**Calculated defect formation energy and maximum shift of a host atom of point defects in crystals that contain antimony**

Below are 8 point defects in crystals that contain antimony with their defect formation energy and maximum shift of a host atom. All values were calculated with PET-OMat-S+D3(BJ) using UPET 0.3.1.

| crystal | crystal structure | defect | defect formation energy (eV) | max. shift of a host atom (Å) |
|---|---|---|---|---|
| BiSb3Te4Se2 | Cm | Te vacancy (site 1 of 4), cell of 29 atoms | 1.6 | 0.3 |
| NaSbO3 | R-3 | Sb vacancy, cell of 39 atoms | 13.0 | 0.2 |
| SbSeBr | Pnma | Se-on-Br antisite, cell of 24 atoms | 1.6 | 0.2 |
| AlInBiSb | R3m | Al-on-Sb antisite, cell of 28 atoms | 1.7 | 0.2 |
| Sb6Te7Se2 | C2/m | Sb vacancy (site 2 of 2), cell of 29 atoms | 1.3 | 0.2 |
| Sb2Te3 | R-3m | Li interstitial, cell of 36 atoms | -1.1 | 0.1 |
| LiSbBr4 | R-3m | Sb-on-Li antisite, cell of 24 atoms | 0.5 | 0.1 |
| SnBi2Sb2Te7 | P-3m1 | Sn-on-Bi antisite, cell of 36 atoms | -0.2 | 0.1 |

The defect formation energy ranges from -1.1 eV for the Li interstitial in Sb2Te3 up to 13.0 eV for the Sb vacancy in NaSbO3. There is a general tendency here: the maximum shift of a host atom is mostly larger where the defect formation energy is higher. Compare the Sb vacancy in NaSbO3 with the Te vacancy in BiSb3Te4Se2. Although the defect formation energy of the Sb vacancy in NaSbO3 is higher (13.0 eV against 1.6 eV), its maximum shift of a host atom is smaller, at 0.2 Å against 0.3 Å. For the 4 crystals that contain tellurium, the mean defect formation energy comes to 0.4 eV. The remaining crystals average 4.2 eV.